Table: longitudinal speed of sound, mean nearest-neighbour distance, Young's modulus and Poisson's ratio for crystals of space group Pmm2 that contain sulfur

The table below lists the longitudinal speed of sound, mean nearest-neighbour distance, Young's modulus and Poisson's ratio of 7 crystals of space group Pmm2 that contain sulfur, all calculated with PBE in GPAW 26.7.0.

```
crystal       longitudinal speed of sound (km/s)  mean nearest-neighbour distance (Å)  Young's modulus (GPa)  Poisson's ratio
MgCdSeS                                     4.30                                 2.53                   45.7             0.35
ZnCdSeS                                     4.17                                 2.46                   58.0             0.33
CaCdSeS                                     3.84                                 2.65                   23.8             0.40
Zn2Cd2Te2SeS                                3.69                                 2.55                   50.4             0.32
Cd2Hg2SeS3                                  3.41                                 2.59                   42.8             0.36
Cd4Te2SeS                                   3.38                                 2.68                   39.5             0.34
CdHgSeS                                     3.30                                 2.61                   41.0             0.36
```

Of all the entries, MgCdSeS has the highest longitudinal speed of sound, at 4.30 km/s, and CdHgSeS has the lowest, at 3.30 km/s. The longitudinal speed of sound and the mean nearest-neighbour distance mostly move in opposite directions here, with a few crystals out of step. Take CaCdSeS (longitudinal speed of sound 3.84 km/s, mean nearest-neighbour distance 2.65 Å) and Cd2Hg2SeS3 (longitudinal speed of sound 3.41 km/s, mean nearest-neighbour distance 2.59 Å). The first has the higher longitudinal speed of sound, but its mean nearest-neighbour distance is larger, which goes against the trend.